Lattice parameter a and density across crystals of space group P6_3/mcm that contain silicon, calculated values

The lattice parameter a and density of 7 crystals of space group P6_3/mcm that contain silicon are tabulated below. I obtained them from calculations with SevenNet-l3i5, carried out in SevenNet 0.13.0. Mean atomic masses are taken from the formulas, not from the calculations.

```
crystal   a (Å)  density (g/cm³)  mean atomic mass (u)
Ti5Si3     7.47              4.3                    40
Zr5Si3     8.03              5.8                    68
Nb5Si3     7.58              6.9                    69
Zr5SiSn3   8.70              7.2                    93
La5Si3     9.06              5.5                    97
Hf5Si3     7.89             10.9                   122
Ta5Si3     7.53             12.7                   124
```

No crystal in the table exceeds La5Si3 in lattice parameter a (9.06 Å), and none falls below Ti5Si3 (7.47 Å). Within this table, the mean atomic mass does not follow the lattice parameter a in either direction. The lattice parameter a of Ti5Si3, 7.47 Å, is close to that of Ta5Si3, 7.53 Å. Their mean atomic masses are not close: 40 u for Ti5Si3 and 124 u for Ta5Si3.